## Computed Debye temperature, minimum optical phonon frequency and shear modulus of crystals of space group P2/m that contain nickel

For 15 crystals of space group P2/m that contain nickel, the table gives the Debye temperature, minimum optical phonon frequency and shear modulus. These values come from calculations with EAM, carried out in LAMMPS.

```
crystal      elastic Debye temperature (K)  min. optical phonon at Γ (cm⁻¹)  shear modulus (GPa)
NiCu2Ag                             224.04                            34.99                22.67
Al5Ni                               433.13                            86.77                36.76
Fe5Co2Ni3                           354.90                            63.97                47.62
FeCoNiPt                            286.84                            73.37                49.27
FeCoNiPd                            339.74                            85.74                51.92
Fe2Co2NiPd3                         334.08                            47.07                53.61
CoNiPt                              283.25                            55.11                53.69
Co3Ni4Ag                            357.63                            97.32                54.07
FeNi2Pt3                            262.02                            51.11                54.70
Fe4Ni5Pt                            345.73                            62.66                56.29
CoNi2Pt3                            272.62                            55.60                59.50
CoNiPt2                             279.32                            71.58                62.41
CoNi2Pt                             328.31                            98.44                65.43
FeCo3Ni4                            420.49                           122.17                69.22
FeNi2                               587.38                           146.33               137.17
```

The Debye temperature and the minimum optical phonon frequency tend to move together. A higher Debye temperature usually comes with a higher minimum optical phonon frequency, but not in every case. One exception is Fe5Co2Ni3 compared with CoNi2Pt. Although the Debye temperature of Fe5Co2Ni3 is higher, at 354.90 K against 328.31 K, its minimum optical phonon frequency of 63.97 cm⁻¹ is lower than the 98.44 cm⁻¹ of CoNi2Pt. A second exception concerns Fe2Co2NiPd3 and CoNiPt2. Fe2Co2NiPd3 has the higher Debye temperature, 334.08 K against 279.32 K, yet its minimum optical phonon frequency is lower than that of CoNiPt2, 47.07 cm⁻¹ against 71.58 cm⁻¹.